Listing of elastic constant C44, elastic constant C12, lattice parameter a and Young's modulus for crystals of the CsCl type

Below are 10 crystals of the CsCl type with their elastic constant C44, elastic constant C12, lattice parameter a and Young's modulus, each calculated in VASP 6.6.1 using PW91.

```
crystal	C44 (GPa)	C12 (GPa)	a (Å)	Young's modulus (GPa)
MgAg	48	57	3.332	72.00
TaNb	42	149	3.323	127.90
MgAu	49	73	3.306	79.42
HfRu	77	111	3.245	247.23
GaRu	105	155	3.032	233.09
AlRu	122	149	3.006	268.97
FeRu	150	194	2.954	242.98
AlNi	115	137	2.892	184.96
AlFe	138	137	2.873	252.80
AlCo	138	131	2.851	270.03
```

Sorting by elastic constant C44 roughly reverses the order by lattice parameter a: the higher the elastic constant C44, the smaller the lattice parameter a, on the whole. Exceptions exist, among them FeRu and AlFe. The elastic constant C44 of FeRu is higher (150 GPa versus 138 GPa), while its lattice parameter a is larger (2.954 Å versus 2.873 Å). The mean lattice parameter a is 2.905 Å for the 4 crystals that contain aluminium and 3.199 Å for all others.